## The maximum atomic spin moment, change in volume per atom and distance to the site's neighbours of point defects in crystals that contain tungsten

I used VASP 6.6.1 with PBE to calculate the maximum atomic spin moment, change in volume per atom and distance to the site's neighbours for 7 point defects in crystals that contain tungsten. The table gives the values I obtained.

\begin{tabular}{lrrrrr}
\hline
crystal & crystal structure & defect & max. spin moment of an atom (μB) & change in volume (\%) & mean distance to neighbours (Å) \\
\hline
HgWTeO6 & P-42\_1m & Bi-doped, cell of 36 atoms & 0.1 & 0.00 & 2.321 \\
Co3W & P6\_3/mmc & Mo-doped, cell of 24 atoms & 0.4 & -0.10 & 2.547 \\
Co6WMo & P-6m2 & 5.56\% Ni & 0.4 & 0.12 & 2.541 \\
BaCaW2O8 & I-4 & N-doped, cell of 24 atoms & 0.5 & 0.94 & 1.866 \\
WO3 & P-42\_1m & 8.33\% N & 0.5 & 0.77 & 1.900 \\
W & bcc & 12.5\% Co & 1.4 & -3.35 & 2.728 \\
Al5CuWMo & P4/mmm & Co-doped, cell of 32 atoms & 1.7 & -0.19 & 2.702 \\
\hline
\end{tabular}

The distance to the site's neighbours ranges from 1.866 Å for N-doped BaCaW2O8 to 2.728 Å for W with 12.5% Co. The distance to the site's neighbours and the change in volume per atom mostly move in opposite directions: when the distance to the site's neighbours is larger, the change in volume per atom is usually smaller. I noticed at least one case that does not fit. With 2.541 Å, the distance to the site's neighbours of Co6WMo with 5.56% Ni is larger than the 2.321 Å of Bi-doped HgWTeO6, but the change in volume per atom of Co6WMo with 5.56% Ni is larger, at 0.12 % against 0.00 %. Although the distance to the site's neighbours of W with 12.5% Co (2.728 Å) hardly differs from that of Co-doped Al5CuWMo (2.702 Å), the change in volume per atom is -3.35 % in one case and -0.19 % in the other.